# A comparison of platinum-doped crystals by distance to the site's neighbours and substitution energy

This table contains 6 platinum-doped crystals together with their distance to the site's neighbours and substitution energy. None of the values were taken from elsewhere, since I calculated all of them with LDA in the unnamed plane-wave code.

```
crystal     crystal structure                      defect  mean distance to neighbours (Å)  substitution energy (eV)
AuSb2                    Pa-3  Pt-doped, cell of 24 atoms                            2.676                     −1.08
Al4RhRu3                Im-3m  Pt-doped, cell of 32 atoms                            2.591                     −0.35
NiCu2                fluorite  Pt-doped, cell of 24 atoms                            2.434                     −0.28
PdAs2                    C2/c  Pt-doped, cell of 54 atoms                            2.409                     −0.16
CoPdIr2Si8               Cmmm  Pt-doped, cell of 24 atoms                            2.473                      0.01
ZnCu2GeSe4                I-4  Pt-doped, cell of 32 atoms                            2.422                      1.16
```

At the top of the range for substitution energy is Pt-doped ZnCu2GeSe4 with 1.16 eV, and at the bottom is Pt-doped AuSb2 with −1.08 eV. When I compared the distance to the site's neighbours with the substitution energy, a larger distance to the site's neighbours was most of the time linked to a lower substitution energy. I noticed at least one case that does not fit. With 2.473 Å, the distance to the site's neighbours of Pt-doped CoPdIr2Si8 is larger than the 2.434 Å of Pt-doped NiCu2, but the substitution energy of Pt-doped CoPdIr2Si8 is higher, at 0.01 eV against −0.28 eV.